Notes on crystals with the cubic perovskite structure: lattice parameter a and formation energy

Below you find the lattice parameter a and formation energy for 7 crystals with the cubic perovskite structure. The numbers are calculated values. We used SCAN in VASP 6.6.1.

```
crystal   a (Å)  formation energy (eV/atom)
CsSnI3   6.2228                     -1.1501
CsHgBr3  5.5905                     -1.2373
TaHgO3   3.9972                     -2.0224
TaZnO3   3.9507                     -2.0677
TaCdO3   3.9835                     -2.1876
CaSnO3   4.0127                     -2.3570
CaTiO3   3.8552                     -3.4561
```

CsSnI3 has the largest lattice parameter a in the table, at 6.2228 Å. CaTiO3 has the smallest lattice parameter a, at 3.8552 Å. Crystals with a larger lattice parameter a tend to have a higher formation energy as well.

Compare CaSnO3 with TaZnO3. The lattice parameter a is 4.0127 Å for CaSnO3 and 3.9507 Å for TaZnO3. By the tendency, you would expect the opposite of what we find: the formation energy of CaSnO3 is lower, -2.3570 eV/atom against -2.0677 eV/atom. Among the crystals that contain tantalum, 3 in all, the mean lattice parameter a is 3.9771 Å. Among the others it is 4.9203 Å. In the series TaZnO3 3.9507 Å, TaCdO3 3.9835 Å, TaHgO3 3.9972 Å, one element moves down its group. The lattice parameter a goes up every time.